## Calculated ionisation energy, electron affinity and surface energy of films that contain bismuth

The ionisation energy, electron affinity and surface energy shown below were computed for 18 films that contain bismuth using PBE in GPAW 26.7.0.

| crystal | crystal structure | film | ionisation energy (eV) | electron affinity (eV) | surface energy (J/m²) |
|---|---|---|---|---|---|
| Li2NbBiO6(11-20) | R-3 | 7.9 Å | 6.96 | 6.144 | 0.98 |
| TlBiSeS(100) | C2/m | 7.5 Å | 4.39 | 3.484 | 0.15 |
| BaLiBi(10-10) | P-62m | 7.3 Å | 2.78 | 2.368 | 0.54 |
| AlGa3Bi2As2(010) | Cm | 8.6 Å | 4.56 | 3.801 | 0.38 |
| CsBiF6(11-20) | R-3 | 4.1 Å | 9.35 | 6.079 | 0.07 |
| Ga2InBiAs2(11-20) | P3m1 | 8.6 Å | 4.54 | 3.985 | 0.27 |
| CdBiS2Br(110) | C2/m | 7.8 Å | 6.19 | 4.205 | 0.22 |
| AlInBiSb(11-20) | R3m | 9.2 Å | 4.50 | 3.841 | 0.36 |
| Ba2AgAuBi2(11-20) | P-6m2 | 10.0 Å | 3.55 | 3.214 | 0.53 |
| NaBiTeSe(11-20) | R3m | 6.5 Å | 4.58 | 3.984 | 0.46 |
| LiBiO3(11-20) | R-3c | 10.9 Å | 7.04 | 7.026 | 1.08 |
| Al2BiAs(11-20) | R3m | 8.6 Å | 4.69 | 3.944 | 0.41 |
| MgSnBi2(11-20) | R3m | 9.7 Å | 4.40 | 4.291 | 0.29 |
| Li3Bi(0001) | P6_3/mmc | 12.8 Å | 3.03 | 2.271 | 0.32 |
| BiSb(11-20) | R3m | 11.2 Å | 4.43 | 4.277 | 0.37 |
| ZnBi(010) | Pbca | 8.1 Å | 4.33 | 4.064 | 0.12 |
| Ge2BiSbTe5(010) | Cm | 9.2 Å | 4.61 | 4.494 | 0.17 |
| BiSb3Te4S2(010) | Cm | 4.2 Å | 4.81 | 3.343 | 0.22 |

The largest electron affinity in the table belongs to LiBiO3(11-20) (7.026 eV), and the smallest to Li3Bi(0001) (2.271 eV). A larger electron affinity generally goes along with a higher ionisation energy in this set. Not every pair follows this pattern. Although MgSnBi2(11-20) has a larger electron affinity than BiSb3Te4S2(010), 4.291 eV versus 3.343 eV, its ionisation energy of 4.40 eV is lower than that of BiSb3Te4S2(010), which is 4.81 eV.